The minimum direct gaps of crystals that contain zinc

Using GLLB-SC in GPAW 26.7.0, we calculated the minimum direct gaps of 7 crystals that contain zinc, and the results are collected in the table below. The structures used here come from an earlier relaxation with PBE, a different method from the one used for the values. The mean atomic mass needs no calculation of this kind, as it follows from the formula alone.

| crystal | minimum direct gap (eV) | mean atomic mass (u) |
|---|---|---|
| Zn2Hg2SeS3 (P3m1) | 0.870 | 88.4 |
| Mg2Zn3Hg3S8 (P3m1) | 1.250 | 68.9 |
| Zn4TeS3 (Cm) | 1.590 | 60.7 |
| CdZnS2 (P6_3mc) | 2.521 | 60.5 |
| Zn2CdS3 (I-4m2) | 2.863 | 56.6 |
| CaZnCd2O4 (Pm) | 2.265 | 49.3 |
| ZnO (P4_2/mnm) | 2.289 | 40.7 |

Where the mean atomic mass is higher, the minimum direct gap is usually smaller. The comparison of CdZnS2 with CaZnCd2O4 goes against the trend. With 60.5 u to 49.3 u, CdZnS2 has the higher mean atomic mass, but with 2.521 eV to 2.265 eV, its minimum direct gap is the larger of the two.

A further exception comes from Zn2CdS3 and ZnO. The mean atomic mass of Zn2CdS3 is higher, 56.6 u compared with 40.7 u, but its minimum direct gap of 2.863 eV is larger than the 2.289 eV found for ZnO. Averaged over the 3 crystals that contain cadmium, the minimum direct gap is 2.550 eV. For the others, it is 1.500 eV. Zn4TeS3 (60.7 u) and CdZnS2 (60.5 u) are a near match in mean atomic mass. In minimum direct gap, however, they stand well apart, at 1.590 eV and 2.521 eV.